# Point defects in crystals that contain oxygen: calculated maximum atomic spin moment and maximum gap near the Fermi level

This table reports calculated maximum atomic spin moment and maximum gap near the Fermi level for 12 point defects in crystals that contain oxygen. The calculations used PBEsol in VASP 6.6.1.

```
crystal,crystal structure,defect,max. spin moment of an atom (μB),max. gap near the Fermi level (eV)
SiO2,P3_121,11.1% Sb,0.2,3.3
Mg2SiO4,spinel,"F interstitial, cell of 29 atoms",0.5,2.5
BeO,P4_2/mnm,"Au-doped, cell of 64 atoms",0.5,3.7
Li3Al2GaO6,C2/m,"Li vacancy (site 1 of 2), cell of 35 atoms",0.1,5.1
Zn2CuAs2O8,P-1,"P-doped, cell of 26 atoms",0.6,1.0
Al2O3,R3m,"N-doped, cell of 35 atoms",0.5,3.0
CrInO3,R3c,"Co-doped, cell of 40 atoms",2.8,0.4
SrTiO3,P4/mmm,"8.33% N, +1% biaxial strain in the (001) plane",0.4,1.2
MnSO4,Cmcm,4.17% N,4.5,0.7
NbVO5,Cc,10% N,0.5,0.7
MgZnO2,P-4m2,"Zn vacancy, cell of 31 atoms",0.3,2.1
AlPO4,I-4,"Al-on-P antisite, −1% biaxial strain in the (001) plane, cell of 30 atoms",0.4,5.2
```

In most cases, the maximum atomic spin moment is smaller where the maximum gap near the Fermi level is larger. Au-doped BeO and the Zn vacancy in MgZnO2 depart from this tendency. Au-doped BeO has the larger maximum gap near the Fermi level (3.7 eV against 2.1 eV), yet its maximum atomic spin moment (0.5 μB) is larger than that of the Zn vacancy in MgZnO2 (0.3 μB). N-doped Al2O3 and SrTiO3 with 8.33% N do not follow the tendency either. The maximum gap near the Fermi level of N-doped Al2O3 (3.0 eV) is larger than that of SrTiO3 with 8.33% N (1.2 eV), and the maximum atomic spin moment of N-doped Al2O3 (0.5 μB) is nevertheless larger than that of SrTiO3 with 8.33% N (0.4 μB).